**Table of crystals of three elements with formation energies**

Below are 12 crystals of three elements. Their formation energies were calculated with PBE. The program was SIESTA. The column with the mean atomic mass needs no calculation. The formula determines it.

```
crystal    structure  formation energy (eV/atom)  mean atomic mass (u)
Al6P2C3         R-3m                     -0.1434                    24
Li3Cu2Cl5       C2/m                     -1.3806                    33
NaAlGe        P4/nmm                     -0.2108                    41
Al6NiAg        P-6m2                     -0.0103                    41
SrZrO3        P4/mbm                     -3.4865                    45
TaAsO4          Cmmm                     -1.9175                    53
Sc2Se2S        P-6m2                     -1.6142                    56
Fe3SnC         Pm-3m                      0.1240                    60
Mn2TeSe       P4/mmm                     -0.2225                    79
W2Si3Ge         P4mm                     -0.1997                    87
PdTeSe        P2_1/c                     -0.2152                   104
Sr4PdPb       Pmn2_1                     -0.5393                   111
```

The formation energy ranges from -3.4865 eV/atom for SrZrO3 to 0.1240 eV/atom for Fe3SnC. Sort the crystals by mean atomic mass. The formation energy then follows no clear trend.